# Computed elastic constant C11, transverse speed of sound and elastic constant C44, crystals that contain sulfur

We calculate the elastic constant C11, transverse speed of sound and elastic constant C44 of 12 crystals that contain sulfur with MACE-MPA-0, using MACE 0.3.16, and collect the results in the table below.

| crystal | structure | C11 (GPa) | transverse speed of sound (km/s) | C44 (GPa) |
|---|---|---|---|---|
| K4SeS4 | P-43m | 32 | 1.85 | 5 |
| KRu2S6 | Fd-3m | 51 | 1.11 | 4 |
| Sn3Te2S | P-3m1 | 69 | 1.85 | 32 |
| Mg2BeSeS2 | P3m1 | 74 | 2.40 | 9 |
| Al2CuAgS4 | I-4 | 86 | 2.50 | 32 |
| Ga2TeS | P4/mmm | 91 | 2.18 | 20 |
| Mg2Zn2SeS3 | P3m1 | 94 | 2.72 | 21 |
| Lu2ZnS4 | spinel | 100 | 2.30 | 35 |
| MnCdS2 | R-3m | 109 | 2.30 | 25 |
| PdS | P4_2/mmc | 135 | 1.94 | 14 |
| ZnSiCS | P3m1 | 168 | 3.53 | 38 |
| ZrS | WC type | 298 | 4.07 | 124 |

As a rule, where the elastic constant C11 is higher, the transverse speed of sound is higher too. The tendency does not hold for PdS and Al2CuAgS4. With 135 GPa against 86 GPa, PdS has the higher elastic constant C11, yet its transverse speed of sound (1.94 km/s) is lower than that of Al2CuAgS4 (2.50 km/s). For transverse speed of sound, the values run between 1.11 km/s for KRu2S6 and 4.07 km/s for ZrS.